For 11 crystals that contain cadmium, the table gives the minimum direct gaps as calculated with HSE06@PBE in GPAW. Relaxation of the crystal structures had been done with PBE before the present calculations. The column of mean atomic mass follows from the chemical formula and was not calculated.

| crystal | structure | mean atomic mass (u) | minimum direct gap (eV) |
|---|---|---|---|
| CdHF | half-Heusler | 44 | 3.444 |
| Li6CdCl8 | Fm-3m | 29 | 5.512 |
| MgCd3Te4 | P3m1 | 109 | 1.621 |
| CdPb2SeS2 | P3m1 | 112 | 1.141 |
| Cd3Se2S | P3m1 | 88 | 1.339 |
| Mg3CdO4 | P3m1 | 31 | 2.576 |
| Cd2ClOF | Cmme | 59 | 2.346 |
| Zn3CdO4 | P3m1 | 47 | 1.676 |
| MgCdSn3Se5 | Cm | 89 | 1.021 |
| Cd2SiGeN4 | Pc | 48 | 2.642 |
| MgCdSeS | Pmm2 | 62 | 2.406 |

With 5.512 eV, Li6CdCl8 has the largest minimum direct gap of all, while the minimum direct gap of MgCdSn3Se5, 1.021 eV, is the smallest in the table. The minimum direct gap and the mean atomic mass mostly move in opposite directions: crystals with a larger minimum direct gap usually show a lower mean atomic mass. MgCdSeS and Zn3CdO4 depart from this pattern. The minimum direct gap is larger for MgCdSeS (2.406 eV) than for Zn3CdO4 (1.676 eV), yet the mean atomic mass of MgCdSeS, at 62 u, is higher than the 47 u found for Zn3CdO4. The mean minimum direct gap is 1.477 eV for the 4 crystals that contain selenium and 2.831 eV for the others.